Crystals of space group Pmm2: volume per atom and formation energy

For 9 crystals of space group Pmm2, this entry gives volume per atom and formation energy as obtained from PBEsol calculations in SIESTA 5.4.2.

| crystal | volume per atom (Å³) | formation energy (eV/atom) |
|---|---|---|
| HfTiPb2O6 | 13.30 | -2.665 |
| TiNbAl4CuRu | 14.85 | -0.302 |
| Ba2ScNbO6 | 13.86 | -3.400 |
| CrW2MoO12 | 13.57 | -2.040 |
| GaInSbAs | 28.91 | -0.149 |
| ZrTi2VSi4 | 15.06 | -0.536 |
| Zr3HfSi4 | 17.61 | -0.630 |
| Co3Ag3Sn2 | 15.45 | 0.277 |
| Ga3InSb4 | 30.58 | -0.103 |

In most cases, a crystal whose volume per atom is larger also has a higher formation energy. GaInSbAs runs against this tendency: its volume per atom of 28.91 Å³ is larger than that of Co3Ag3Sn2 (15.45 Å³), yet its formation energy, -0.149 eV/atom, is lower than the 0.277 eV/atom of Co3Ag3Sn2. A mean formation energy of -2.702 eV/atom holds for the 3 crystals that contain oxygen. For the remaining crystals it is -0.240 eV/atom.